Listed below are 6 crystals that contain iridium together with their elastic constant C33, longitudinal speed of sound and c-axis product of resistivity and mean free path. Each value comes from a calculation with r2SCAN in the unnamed plane-wave code.

| crystal | structure | C33 (GPa) | longitudinal speed of sound (km/s) | c-axis product of resistivity and mean free path (×10⁻¹⁶ Ω m²) |
|---|---|---|---|---|
| NbIr | P4/mmm | 472 | 5.311 | 6.31 |
| AgRhIr2 | P3m1 | 384 | 4.780 | 8.38 |
| CuPtIrRu | P3m1 | 395 | 4.941 | 9.78 |
| TiAlIr | I4mm | 197 | 5.426 | 14.08 |
| ScIrSi3 | I4mm | 268 | 5.505 | 18.56 |
| Al3CuIr | P3m1 | 330 | 5.937 | 28.23 |

In most cases, a larger c-axis product of resistivity and mean free path goes together with a higher longitudinal speed of sound. Comparing AgRhIr2 with NbIr shows an exception. The c-axis product of resistivity and mean free path of AgRhIr2 is larger (8.38 ×10⁻¹⁶ Ω m² against 6.31 ×10⁻¹⁶ Ω m²), while its longitudinal speed of sound is lower (4.780 km/s against 5.311 km/s). At the upper end of the c-axis product of resistivity and mean free path values is Al3CuIr, with 28.23 ×10⁻¹⁶ Ω m². At the lower end is NbIr, with 6.31 ×10⁻¹⁶ Ω m².